### Crystals that contain aluminium, mean nearest-neighbour distance and density

This entry lists 16 crystals that contain aluminium together with their mean nearest-neighbour distance and density, which I obtained from LDA calculations in GPAW 26.7.0. The column with mean atomic mass is taken from the formula, not from any calculation.

\begin{tabular}{lrrrr}
\hline
crystal & structure & mean nearest-neighbour distance (Å) & mean atomic mass (u) & density (g/cm³) \\
\hline
Al3GaAsP3 & Amm2 & 2.37 & 40 & 3.2 \\
Al8Ni6CuPt & Pmmm & 2.47 & 52 & 7.2 \\
AlBSbN & P-6m2 & 1.98 & 43 & 3.8 \\
TaAl5 & P6\_322 & 2.76 & 53 & 5.6 \\
Al2InSbAs2 & P3m1 & 2.52 & 73 & 4.7 \\
AlBN2 & P-4m2 & 1.68 & 16 & 3.5 \\
ScAlAu2 & Heusler & 2.80 & 116 & 11.5 \\
Li2Zn2AlSb & R3m & 2.61 & 49 & 4.6 \\
Al3NiCu2 & P-3m1 & 2.48 & 44 & 6.1 \\
ScAl3N4 & Pm-3m & 2.08 & 23 & 4.2 \\
Al2BiP & R-3m & 2.63 & 73 & 6.1 \\
Al2CoOs & P4/mmm & 2.51 & 76 & 10.3 \\
InAlSb2 & Ima2 & 2.67 & 96 & 5.2 \\
ScAlCdCu & F-43m & 2.76 & 62 & 6.4 \\
YAl2 & cubic Laves & 2.89 & 48 & 4.1 \\
Al4CoPt & P4/mmm & 2.46 & 60 & 6.4 \\
\hline
\end{tabular}

In this set the mean nearest-neighbour distance is smallest for AlBN2 (1.68 Å) and largest for YAl2 (2.89 Å). There is a tendency for the mean atomic mass to be higher in crystals whose mean nearest-neighbour distance is larger, but it does not hold for every pair. An exception I find is YAl2, whose mean nearest-neighbour distance (2.89 Å) is larger than that of Al2CoOs (2.51 Å) while its mean atomic mass (48 u) is lower than that of Al2CoOs (76 u). TaAl5 and ScAlAu2 have nearly the same mean nearest-neighbour distance (2.76 Å and 2.80 Å), but clearly different values of mean atomic mass: 53 u and 116 u.

LDA tends to give slightly smaller volumes than measured, and therefore slightly high densities.